**Calculated Young's modulus, density and Poisson's ratio of crystals that contain silicon**

We begin with a table of 11 crystals that contain silicon and their Young's modulus, density and Poisson's ratio. The values come from calculations with PBEsol, carried out in Quantum ESPRESSO.

```
crystal,structure,Young's modulus (GPa),density (g/cm³),Poisson's ratio
HfCoSi,half-Heusler,139,9.4,0.36
HfNiSi,half-Heusler,235,9.3,0.26
HfSiSe,P4/nmm,205,8.9,0.22
LaRh2Si2,I4/mmm,215,7.8,0.25
NbRhSi,half-Heusler,215,7.4,0.32
LaCu2Si2,Fmmm,189,6.5,0.24
ZrSi4GeN8,F-43m,346,4.9,0.28
ZrSiC2,P3m1,143,4.5,0.36
SiC7,P-43m,776,3.4,0.13
CaSiN2,I-42d,197,3.4,0.27
CaSiO3,R-3c,91,2.8,0.30
```

Among the crystals in the table, HfCoSi has the highest density (9.4 g/cm³), and CaSiO3 has the lowest density (2.8 g/cm³). Knowing the density of a crystal here tells us little about its Young's modulus. On average, the density is 9.2 g/cm³ for the 3 crystals that contain hafnium and 5.1 g/cm³ for the rest.